We compute the maximum atomic spin moment, maximum shift of a host atom and gap between filled and empty levels of 14 point defects in crystals that contain oxygen with PBE, using the unnamed plane-wave code, and collect the results in the table.

```json
[
  {"crystal": "Ba2CaMoO6", "crystal structure": "I4/m", "defect": "Ba vacancy, cell of 39 atoms", "max. spin moment of an atom (μB)": 0.141, "max. shift of a host atom (Å)": 0.27, "gap between filled and empty levels (eV)": 0.00},
  {"crystal": "Ba2LaTaO6", "crystal structure": "R-3", "defect": "Ba vacancy, cell of 29 atoms", "max. spin moment of an atom (μB)": 0.190, "max. shift of a host atom (Å)": 0.22, "gap between filled and empty levels (eV)": 0.00},
  {"crystal": "ZnSiO3", "crystal structure": "R-3", "defect": "Zn-on-Si antisite, cell of 40 atoms", "max. spin moment of an atom (μB)": 0.214, "max. shift of a host atom (Å)": 0.24, "gap between filled and empty levels (eV)": 0.27},
  {"crystal": "SrCeO3", "crystal structure": "P3m1", "defect": "O vacancy (9-fold site), cell of 44 atoms", "max. spin moment of an atom (μB)": 0.302, "max. shift of a host atom (Å)": 0.77, "gap between filled and empty levels (eV)": 0.00},
  {"crystal": "TaNbAl2O8", "crystal structure": "Pnc2", "defect": "Al-on-Nb antisite, cell of 48 atoms", "max. spin moment of an atom (μB)": 0.338, "max. shift of a host atom (Å)": 0.07, "gap between filled and empty levels (eV)": 0.00},
  {"crystal": "In2Ge2O7", "crystal structure": "Fd-3m", "defect": "Ge vacancy, cell of 43 atoms", "max. spin moment of an atom (μB)": 0.422, "max. shift of a host atom (Å)": 0.37, "gap between filled and empty levels (eV)": 0.00},
  {"crystal": "Ga3InO6", "crystal structure": "R3", "defect": "Ga vacancy (site 1 of 3), cell of 39 atoms", "max. spin moment of an atom (μB)": 0.436, "max. shift of a host atom (Å)": 0.39, "gap between filled and empty levels (eV)": 0.05},
  {"crystal": "Al3InO6", "crystal structure": "R3", "defect": "In vacancy, cell of 39 atoms", "max. spin moment of an atom (μB)": 0.440, "max. shift of a host atom (Å)": 0.27, "gap between filled and empty levels (eV)": 0.02},
  {"crystal": "SnSiO4", "crystal structure": "P-42_1m", "defect": "Si vacancy, cell of 23 atoms", "max. spin moment of an atom (μB)": 0.494, "max. shift of a host atom (Å)": 0.21, "gap between filled and empty levels (eV)": 0.00},
  {"crystal": "NaAlO2", "crystal structure": "R-3m", "defect": "H interstitial, cell of 53 atoms", "max. spin moment of an atom (μB)": 0.502, "max. shift of a host atom (Å)": 0.12, "gap between filled and empty levels (eV)": 1.63},
  {"crystal": "Na2LiRh3O6", "crystal structure": "C2/m", "defect": "Rh-on-Na antisite, cell of 36 atoms", "max. spin moment of an atom (μB)": 1.254, "max. shift of a host atom (Å)": 0.18, "gap between filled and empty levels (eV)": 0.35},
  {"crystal": "SrWO4", "crystal structure": "I4_1/a", "defect": "W vacancy, cell of 23 atoms", "max. spin moment of an atom (μB)": 1.385, "max. shift of a host atom (Å)": 0.57, "gap between filled and empty levels (eV)": 1.50},
  {"crystal": "LiCoO2", "crystal structure": "R-3m", "defect": "H interstitial, +2% biaxial strain in the (0001) plane, cell of 29 atoms", "max. spin moment of an atom (μB)": 2.421, "max. shift of a host atom (Å)": 0.40, "gap between filled and empty levels (eV)": 0.39},
  {"crystal": "Ba2MnO3", "crystal structure": "C2/c", "defect": "Mn vacancy, cell of 23 atoms", "max. spin moment of an atom (μB)": 3.486, "max. shift of a host atom (Å)": 0.50, "gap between filled and empty levels (eV)": 0.42}
]
```

Crystals with a larger gap between filled and empty levels mostly have a larger maximum atomic spin moment as well. One exception involves the Zn-on-Si antisite in ZnSiO3 and the Si vacancy in SnSiO4. The gap between filled and empty levels of the Zn-on-Si antisite in ZnSiO3 is larger (0.27 eV against 0.00 eV), but its maximum atomic spin moment is smaller (0.214 μB against 0.494 μB). Another exception involves the H interstitial in NaAlO2 and the H interstitial in LiCoO2. Although the gap between filled and empty levels of the H interstitial in NaAlO2 is larger (1.63 eV against 0.39 eV), the maximum atomic spin moment of the H interstitial in NaAlO2 is smaller than that of the H interstitial in LiCoO2 (0.502 μB against 2.421 μB).